This table gives the volume per atom, elastic constant C44, elastic constant C11 and minimum optical phonon frequency of 15 crystals of space group R-3m that contain iridium. The figures were calculated, using PET-OMat-S within UPET 0.3.1.

| crystal | volume per atom (Å³) | C44 (GPa) | C11 (GPa) | min. optical phonon at Γ (cm⁻¹) |
|---|---|---|---|---|
| Ir3Ru4 | 14.1 | 180 | 621.37 | 64 |
| Be2AlGaIr4 | 12.6 | 122 | 379.67 | 95 |
| Al4NiIrRu2 | 13.2 | 110 | 352.68 | 143 |
| Ni2Cu2Ir | 12.2 | 76 | 346.17 | 71 |
| CuIr | 13.4 | 65 | 423.52 | 117 |
| AlNi2PtIr4 | 13.7 | 52 | 392.12 | 65 |
| Ta4Fe2IrOs | 15.6 | 47 | 317.68 | 61 |
| IrRuSi4 | 15.5 | 42 | 241.78 | 73 |
| NiIrSi4 | 14.5 | 37 | 195.45 | 86 |
| Sc4Ga2PtIr | 18.2 | 34 | 172.22 | 46 |
| Y4MgScIr2 | 22.7 | 23 | 109.83 | -43 |
| AuIrS2 | 19.6 | 19 | 155.28 | 75 |
| MnAl2Pt4Ir | 15.0 | 17 | 256.24 | 47 |
| AuIrSe2 | 23.0 | 14 | 126.60 | 64 |
| AuIrTe2 | 27.9 | 12 | 107.91 | 56 |

Of the crystals listed, Ir3Ru4 has the highest elastic constant C11 (621.37 GPa) and AuIrTe2 the lowest (107.91 GPa). There is a tendency, rather than a strict rule, for a higher elastic constant C44 to accompany a higher elastic constant C11.

The trend does not hold for Sc4Ga2PtIr and MnAl2Pt4Ir. Although the elastic constant C44 of Sc4Ga2PtIr is higher (34 GPa against 17 GPa), its elastic constant C11 of 172.22 GPa is lower than the 256.24 GPa of MnAl2Pt4Ir. The series AuIrS2 155.28 GPa, AuIrSe2 126.60 GPa, AuIrTe2 107.91 GPa replaces one element by the next one down its group, and the elastic constant C11 drops each time. The 3 crystals that contain gold have a mean elastic constant C11 of 129.93 GPa, the others a mean of 317.39 GPa. A word on the signs in the table: any negative frequency should be read as imaginary, which tells us the structure is unstable in this form.